### Films with (010) faces that contain oxygen: surface energy and electron affinity

We ran PBE calculations in GPAW 26.7.0 for 9 films with (010) faces that contain oxygen. The table shows the resulting surface energy and electron affinity.

| crystal | crystal structure | film | surface energy (J/m²) | electron affinity (eV) |
|---|---|---|---|---|
| SiGeO4(010) | P2_1/c | 8.7 Å | 0.9 | 5.590 |
| TiO2(010) | Pbca | 13.9 Å | 0.8 | 5.468 |
| HfSiO4(010) | Cmmm | 6.6 Å | 0.9 | 5.141 |
| HfVO4(010) | Pc | 14.8 Å | 1.2 | 4.621 |
| AlInCu2O4(010) | C2/m | 4.6 Å | 0.9 | 4.342 |
| SiO2(010) | Pna2_1 | 14.3 Å | 1.8 | 4.277 |
| MgZnO2(010) | Pmc2_1 | 11.4 Å | 0.9 | 4.219 |
| HfO2(010) | Pca2_1 | 10.1 Å | 1.8 | 3.505 |
| TaNO(010) | P2_1/c | 10.1 Å | 3.0 | 2.593 |

Across the table, the electron affinity ranges from 2.593 eV for TaNO(010) to 5.590 eV for SiGeO4(010). Where the electron affinity is larger, the surface energy is usually lower. HfVO4(010) is an exception. Its electron affinity is larger than that of MgZnO2(010) (4.621 eV against 4.219 eV), but its surface energy is higher (1.2 J/m² against 0.9 J/m²). Crystals that contain silicon (3 of them) average 5.003 eV in electron affinity, the rest 4.125 eV.